The table lists the minimum direct gap, electron affinity and ionisation energy of 8 films that contain oxygen, which we calculate with rev-vdW-DF2 in VASP. The structures come from a prior relaxation with PBE.

```json
[
  {"crystal": "SiGeO4(010)", "crystal structure": "Cmmm", "film": "12.4 Å", "minimum direct gap (eV)": 2.16, "electron affinity (eV)": 5.9, "ionisation energy (eV)": 8.044},
  {"crystal": "TiSnO4(100)", "crystal structure": "Cmmm", "film": "10.0 Å", "minimum direct gap (eV)": 0.96, "electron affinity (eV)": 6.8, "ionisation energy (eV)": 7.703},
  {"crystal": "HfO2(100)", "crystal structure": "Pca2_1", "film": "5.3 Å", "minimum direct gap (eV)": 4.01, "electron affinity (eV)": 3.5, "ionisation energy (eV)": 7.495},
  {"crystal": "MoPbO4(001)", "crystal structure": "I4_1/a", "film": "15.4 Å", "minimum direct gap (eV)": 2.86, "electron affinity (eV)": 4.7, "ionisation energy (eV)": 7.458},
  {"crystal": "GeO2(001)", "crystal structure": "–", "film": "9 Å, O at the surface", "minimum direct gap (eV)": 0.47, "electron affinity (eV)": 6.8, "ionisation energy (eV)": 7.250},
  {"crystal": "Si5S2O8(001)", "crystal structure": "–", "film": "9 Å, S at the surface", "minimum direct gap (eV)": 2.75, "electron affinity (eV)": 4.5, "ionisation energy (eV)": 7.167},
  {"crystal": "SnSiO4(100)", "crystal structure": "Pmn2_1", "film": "9.0 Å", "minimum direct gap (eV)": 0.28, "electron affinity (eV)": 6.3, "ionisation energy (eV)": 6.581},
  {"crystal": "ZrHfO4(100)", "crystal structure": "Pmmn", "film": "7.2 Å", "minimum direct gap (eV)": 3.59, "electron affinity (eV)": 2.7, "ionisation energy (eV)": 6.217}
]
```

The minimum direct gap reaches its maximum for HfO2(100) (4.01 eV) and its minimum for SnSiO4(100) (0.28 eV). Crystals with a larger electron affinity mostly have a smaller minimum direct gap. An exception is TiSnO4(100), whose electron affinity of 6.8 eV is larger than that of SnSiO4(100) (6.3 eV), while its minimum direct gap, 0.96 eV, is larger than that of SnSiO4(100), 0.28 eV.